The table below lists the band gaps of 10 crystals of space group Fm-3m, calculated with rev-vdW-DF2 in VASP. Structural relaxation had been done earlier, with r2SCAN. The mean atomic mass is included for comparison. It follows from the formula and was not calculated.

| crystal | mean atomic mass (u) | band gap (eV) |
|---|---|---|
| BaBiO3 | 78.9 | 0.0 |
| CsIn2MoF6 | 57.2 | 0.0 |
| RbIn2MoF6 | 52.5 | 0.0 |
| Ba2TaRuO6 | 65.3 | 0.0 |
| KIn2MoF6 | 47.9 | 0.2 |
| CsTlCl3 | 88.7 | 1.0 |
| Ba2ScTaO6 | 59.7 | 3.1 |
| Ba2LaTaO6 | 69.1 | 3.6 |
| Ba2ZrSnO6 | 58.1 | 4.1 |
| NaSbF6 | 32.3 | 5.2 |

The 3 crystals that contain indium have a mean band gap of 0.1 eV, and the others one of 2.4 eV. In this table, the band gap and the mean atomic mass show no clear relation to each other.